Crystals that contain tellurium compared by linear thermal expansion coefficient at 300 K, maximum zone-centre phonon frequency without LO shift, Grüneisen parameter and minimum direct gap

The following table collects calculated linear thermal expansion coefficient at 300 K, maximum zone-centre phonon frequency without LO shift, Grüneisen parameter and minimum direct gap for 18 crystals that contain tellurium. We obtain them with PBEsol in Quantum ESPRESSO 7.5.

<table>
<tr><th>crystal</th><th>structure</th><th>linear thermal expansion at 300 K (×10⁻⁶/K)</th><th>max. phonon at Γ, no LO shift (cm⁻¹)</th><th>Grüneisen parameter at 300 K</th><th>minimum direct gap (eV)</th></tr>
<tr><td>BeCdTeSe</td><td>Pmm2</td><td>7.44</td><td>465.87</td><td>0.82</td><td>0.96</td></tr>
<tr><td>LiGaTe2</td><td>I-42d</td><td>9.21</td><td>324.54</td><td>0.62</td><td>1.74</td></tr>
<tr><td>AlCuTe2</td><td>I-42d</td><td>6.84</td><td>315.74</td><td>0.82</td><td>1.12</td></tr>
<tr><td>AlAgTe2</td><td>I-42d</td><td>5.17</td><td>311.45</td><td>0.60</td><td>1.09</td></tr>
<tr><td>Li2Te</td><td>antifluorite</td><td>23.73</td><td>306.98</td><td>1.17</td><td>3.13</td></tr>
<tr><td>MgZnTe2</td><td>P-4m2</td><td>5.72</td><td>275.60</td><td>0.58</td><td>1.54</td></tr>
<tr><td>NbCu3Te4</td><td>P-43m</td><td>11.29</td><td>261.33</td><td>0.78</td><td>1.34</td></tr>
<tr><td>RuTe2</td><td>Pnnm</td><td>6.90</td><td>245.83</td><td>1.49</td><td>1.03</td></tr>
<tr><td>MgTe</td><td>zinc blende</td><td>3.80</td><td>239.73</td><td>0.36</td><td>2.35</td></tr>
<tr><td>LiYTe2</td><td>R-3m</td><td>21.25</td><td>227.58</td><td>1.58</td><td>1.96</td></tr>
<tr><td>Zn2TeSe</td><td>P-4m2</td><td>7.80</td><td>197.11</td><td>0.85</td><td>0.90</td></tr>
<tr><td>KNaTe</td><td>P4/nmm</td><td>31.61</td><td>189.13</td><td>1.45</td><td>1.98</td></tr>
<tr><td>KYTe2</td><td>R-3m</td><td>17.60</td><td>183.70</td><td>1.35</td><td>2.08</td></tr>
<tr><td>ZnCd3Te4</td><td>P-43m</td><td>5.85</td><td>168.40</td><td>0.63</td><td>0.74</td></tr>
<tr><td>Na2Te</td><td>antifluorite</td><td>27.04</td><td>156.49</td><td>1.30</td><td>2.01</td></tr>
<tr><td>MgTe</td><td>rock salt</td><td>18.66</td><td>155.92</td><td>1.82</td><td>2.23</td></tr>
<tr><td>KLaTe2</td><td>R-3m</td><td>18.12</td><td>146.92</td><td>1.34</td><td>1.99</td></tr>
<tr><td>SnPbTe2</td><td>R-3m</td><td>18.30</td><td>109.83</td><td>1.99</td><td>0.19</td></tr>
</table>

When we move to crystals whose linear thermal expansion coefficient at 300 K is larger, the Grüneisen parameter mostly becomes larger too. The tendency does not hold for Li2Te and RuTe2. Although Li2Te has a larger linear thermal expansion coefficient at 300 K (23.73 ×10⁻⁶/K against 6.90 ×10⁻⁶/K), its Grüneisen parameter is smaller than that of RuTe2 (1.17 against 1.49). Although the linear thermal expansion coefficient at 300 K of AlCuTe2 (6.84 ×10⁻⁶/K) almost equals that of RuTe2 (6.90 ×10⁻⁶/K), their Grüneisen parameters differ clearly: 0.82 against 1.49. The mean Grüneisen parameter is 0.69 among the 3 crystals that contain zinc, compared with 1.17 among the others. Of all entries, SnPbTe2 has the largest Grüneisen parameter, at 1.99, and MgTe (zinc blende) the smallest Grüneisen parameter, at 0.36.